The maximum zone-centre phonon frequency without LO shift, minimum optical phonon frequency, density and volume per atom of crystals of three elements

The table lists the maximum zone-centre phonon frequency without LO shift, minimum optical phonon frequency, density and volume per atom of 15 crystals of three elements. All values were calculated with PET-OMat-S+D3(BJ) in UPET 0.3.1.

```
crystal            max. phonon at Γ, no LO shift (cm⁻¹)  min. optical phonon at Γ (cm⁻¹)  density (g/cm³)  volume per atom (Å³)
ScB7N8 (Cmm2)                                      1549                          −328.50             2.71                   8.9
AlGa5N6 (P-6m2)                                     782                           −36.36             4.02                  15.8
CdHg3I8 (P-42m)                                     154                            15.94             5.96                  40.2
Ba6GeO8 (Fm-3m)                                     429                            18.80             5.50                  20.6
MoTeSe (Pnma)                                       322                            22.85             7.49                  22.3
Mo2Se3S (P3m1)                                      436                            26.12             6.67                  19.1
WMo3S8 (Imm2)                                       459                            26.28             5.75                  17.5
SiPbAs2 (R3m)                                       425                            37.03             5.61                  28.5
GaInS3 (Cmc2_1)                                     377                            39.92             4.20                  22.2
TaInCl8 (P2)                                        403                            44.02             3.46                  27.8
GaInP2 (R3m)                                        354                            53.34             4.48                  22.9
Sn3Se5S (P31m)                                      279                            60.52             5.72                  25.3
ZrTiS6 (Pm)                                         550                            71.43             3.63                  18.9
LaAsO4 (I4_1/amd)                                   823                            86.55             5.10                  15.1
ScInN2 (C2/m)                                       591                           116.32             6.51                  12.0
```

The table shows an inverse link. A larger volume per atom mostly comes with a lower maximum zone-centre phonon frequency without LO shift. SiPbAs2 does not fit the pattern when set beside MoTeSe. Its volume per atom is larger (28.5 Å³ against 22.3 Å³). Its maximum zone-centre phonon frequency without LO shift is higher (425 cm⁻¹ against 322 cm⁻¹). Of all crystals in the table, ScB7N8 has the highest maximum zone-centre phonon frequency without LO shift, at 1549 cm⁻¹. The lowest maximum zone-centre phonon frequency without LO shift belongs to CdHg3I8, at 154 cm⁻¹. The 3 crystals that contain nitrogen have a mean maximum zone-centre phonon frequency without LO shift of 974 cm⁻¹. For the others, the mean is 418 cm⁻¹.

In this table, an imaginary frequency is listed as a negative number. Such a frequency shows that the structure is not stable in this form.